The band gap and volume per atom of crystals that contain rubidium

For 13 crystals that contain rubidium, the following table gives the band gap and volume per atom as calculated with RPBE in SIESTA 5.4.2. The mean atomic mass is fixed by the formula, so it is not a calculated result like the rest.

```
crystal                    mean atomic mass (u)  band gap (eV)  volume per atom (Å³)
Rb5Au3 (P3m1)                               127           0.00                55.249
RbBa3 (P6_3/mmc)                            124           0.00                63.301
RbKBa6 (P-6m2)                              119           0.00                62.044
Rb4CuBiBr3 (P-6m2)                           95           0.00                51.417
Rb5Ag3 (P3m1)                                94           0.00                57.046
Rb4CuAsBr3 (P-6m2)                           80           0.00                46.330
CsRbPtCl6 (F-43m)                            70           1.91                32.092
RbLaHf2O6 (P4/mmm)                           68           3.32                14.559
RbLaSn2O6 (P4/mmm)                           56           0.49                14.631
RbCdF3 (cubic perovskite)                    51           3.36                18.830
RbLaTi2O6 (P4/mmm)                           42           1.68                12.718
RbAlO2 (Fd-3m)                               36           3.45                17.242
RbC8 (Fddd)                                  20           0.00                14.088
```

- The volume per atom ranges from 12.718 Å³ for RbLaTi2O6 up to 63.301 Å³ for RbBa3.
- The volume per atom and the mean atomic mass mostly go up together in this table: a larger volume per atom usually comes with a higher mean atomic mass.
- Not all crystals follow this pattern. The volume per atom is larger for RbKBa6 (62.044 Å³) than for Rb5Au3 (55.249 Å³), whereas the mean atomic mass of RbKBa6 (119 u) is lower than that of Rb5Au3 (127 u).
- Comparing RbCdF3 with RbLaHf2O6 gives a further exception. Although RbCdF3 has the larger volume per atom of the two (18.830 Å³ versus 14.559 Å³), its mean atomic mass is lower: 51 u for RbCdF3 and 68 u for RbLaHf2O6.

With RPBE, calculated band gaps tend to come out smaller than the measured values. As a rule, volumes from RPBE are slightly larger than measured, so the densities it gives are slightly lower than measured.